# Calculated surface energy, minimum direct gap, mean nearest-neighbour distance and electron affinity of films with (11-20) faces that contain nitrogen

The table lists the surface energy, minimum direct gap, mean nearest-neighbour distance and electron affinity of 11 films with (11-20) faces that contain nitrogen, which we calculate with PBEsol in Quantum ESPRESSO 7.5.

```
crystal         crystal structure   film  surface energy (J/m²)  minimum direct gap (eV)  mean nearest-neighbour distance (Å)  electron affinity (eV)
B2PN(11-20)                  P3m1  8.6 Å                  0.068                      0.9                               1.6269                   3.975
GaInSbN(11-20)               P3m1  7.7 Å                  0.215                      0.3                               2.1329                   4.365
Ga2AsN(11-20)                 R3m  7.1 Å                  0.273                      0.6                               2.0438                   4.409
In2PN(11-20)                  R3m  3.8 Å                  0.523                      1.7                               2.1755                   3.964
GaInAsN(11-20)               P3m1  5.6 Å                  0.692                      0.8                               2.0739                   4.685
MgGeN2(11-20)                 R3m  4.8 Å                  1.422                      0.8                               1.8399                   4.450
InN(11-20)               wurtzite  8.8 Å                  1.455                      0.4                               2.1103                   5.004
ScGaN2(11-20)                P3m1  8.4 Å                  1.459                      1.9                               1.9429                   2.539
Hf2AgN3(11-20)               R-3m  6.5 Å                  1.791                      1.7                               2.0232                   2.733
GaAl3N4(11-20)               P3m1  6.3 Å                  2.242                      2.5                               1.8335                   3.385
BN(11-20)                wurtzite  8.9 Å                  2.555                      4.2                               1.5066                   2.908
```

The minimum direct gap spans from 0.3 eV for GaInSbN(11-20) to 4.2 eV for BN(11-20). The table shows a tendency for the electron affinity to decrease as the minimum direct gap increases. A comparison of GaInAsN(11-20) and GaInSbN(11-20) runs against this tendency. GaInAsN(11-20) has the larger minimum direct gap of the two (0.8 eV against 0.3 eV), while its electron affinity (4.685 eV) is larger than that of GaInSbN(11-20) (4.365 eV). GaAl3N4(11-20) and Hf2AgN3(11-20) contradict the tendency too. The minimum direct gap is 2.5 eV for GaAl3N4(11-20) and 1.7 eV for Hf2AgN3(11-20), so GaAl3N4(11-20) has the larger minimum direct gap, yet the electron affinity of GaAl3N4(11-20), at 3.385 eV, is larger than the value of 2.733 eV for Hf2AgN3(11-20). Averaging over the 4 crystals that contain indium, we obtain a minimum direct gap of 0.8 eV. The remaining crystals average 1.8 eV.